This table holds calculated values of the mean nearest-neighbour distance and surface energy for 9 films that contain platinum, obtained with PET-OMat-S in UPET.

```
crystal            crystal structure    film  mean nearest-neighbour distance (Å)  surface energy (J/m²)
ZrPtGe(110)             half-Heusler   6.5 Å                                2.612                  1.749
VPtSi(110)              half-Heusler   8.2 Å                                2.468                  1.694
Zr2NiPt(010)                    Amm2  10.1 Å                                2.667                  1.640
NiPtGe2(010)                  Pmc2_1  18.2 Å                                2.421                  1.449
AlPt(001)                      P2_13   7.3 Å                                2.547                  1.369
ZrPtGe2(100)                  Pmn2_1   8.1 Å                                2.611                  1.129
Sr2AgPtAs2(11-20)              P-6m2   8.7 Å                                2.693                  0.751
CoPtSiGe(110)                   P4mm   9.3 Å                                2.374                  0.719
PtTe(10-10)                NiAs type  18.3 Å                                2.805                  0.326
```

The mean nearest-neighbour distance is largest for PtTe(10-10), at 2.805 Å, and smallest for CoPtSiGe(110), at 2.374 Å. Across the table, the surface energy gives no clear indication of the mean nearest-neighbour distance.